## Calculated maximum atomic spin moment and gap between filled and empty levels of point defects in crystals that contain arsenic

The table below lists the maximum atomic spin moment and gap between filled and empty levels of 15 point defects in crystals that contain arsenic, all calculated with HSE06 in VASP. Before these calculations, the structures were relaxed with a different method, r2SCAN.

| crystal | crystal structure | defect | max. spin moment of an atom (μB) | gap between filled and empty levels (eV) |
|---|---|---|---|---|
| Mg6SbAs3 | Cm | Mg vacancy (site 1 of 6), cell of 29 atoms | 0.000 | 0.00 |
| Al4In4AsP7 | P2 | Sn-doped, cell of 32 atoms | 0.263 | 0.00 |
| In4Sb3As | P-43m | Pb-doped, cell of 32 atoms | 0.036 | 0.00 |
| AlAs | wurtzite | 5.56% Ge | 0.140 | 0.00 |
| AlInAs2 | R3m | As vacancy (next to 3 Al and 1 In), cell of 27 atoms | 0.050 | 0.00 |
| Al4Sb2AsP | R3m | Sb-on-Al antisite (next to 1 As and 3 P), cell of 32 atoms | 0.000 | 0.16 |
| Al3SbAs2 | I-4m2 | As vacancy, cell of 29 atoms | 0.039 | 0.32 |
| GaAlAs2 | R3m | As-on-Ga antisite (site 2 of 2), cell of 32 atoms | 0.000 | 0.35 |
| Al2SbAs | P3m1 | As-on-Al antisite (site 6 of 6), cell of 48 atoms | 0.000 | 0.36 |
| MgSnAsP | I2_12_12_1 | Ge-doped, cell of 32 atoms | 0.301 | 0.59 |
| Al4AsP3 | Amm2 | Sn-doped, cell of 48 atoms | 0.316 | 0.69 |
| Al2In2Sb3As | Pmm2 | 25% Ti | 0.940 | 0.71 |
| MgGeAs2 | I-42d | Ta-doped, cell of 32 atoms | 0.585 | 0.77 |
| GaAs | zinc blende | Ta-doped, cell of 32 atoms | 1.204 | 0.88 |
| Mg2BiAsO6 | Cmcm | 4.17% P | 0.338 | 1.96 |

Crystals with a larger maximum atomic spin moment tend to have a larger gap between filled and empty levels as well, although the trend is not without exceptions. The trend does not hold for Sn-doped Al4In4AsP7 and the As-on-Al antisite in Al2SbAs. With 0.263 μB, Sn-doped Al4In4AsP7 has the larger maximum atomic spin moment (against 0.000 μB for the As-on-Al antisite in Al2SbAs), but its gap between filled and empty levels is smaller: 0.00 eV against 0.36 eV.